**Mean nearest-neighbour distance and surface energy of films with (110) faces**

The table below lists the mean nearest-neighbour distance and surface energy of 9 films with (110) faces, all calculated with PET-OMat-S in UPET.

```
crystal,crystal structure,film,mean nearest-neighbour distance (Å),surface energy (J/m²)
SnSe(110),rock salt,6.3 Å,2.945,0.5
InAs(110),zinc blende,6.5 Å,2.671,0.5
SiS2(110),I-42d,9.5 Å,2.093,0.6
FeCo2Ge(110),Heusler,4.1 Å,2.402,1.6
Fe2NiPt(110),Pmmm,6.4 Å,2.505,1.9
Ni(110),fcc,13.5 Å,2.429,2.4
FeNi(110),P4/mmm,8.8 Å,2.481,2.5
W3Mo2(110),I4/mmm,6.7 Å,2.678,3.1
Re2W5(110),C2/m,12.9 Å,2.657,3.2
```

Between the surface energy and the mean nearest-neighbour distance there is no clear relation in this table. The mean nearest-neighbour distance ranges from 2.093 Å for SiS2(110) to 2.945 Å for SnSe(110).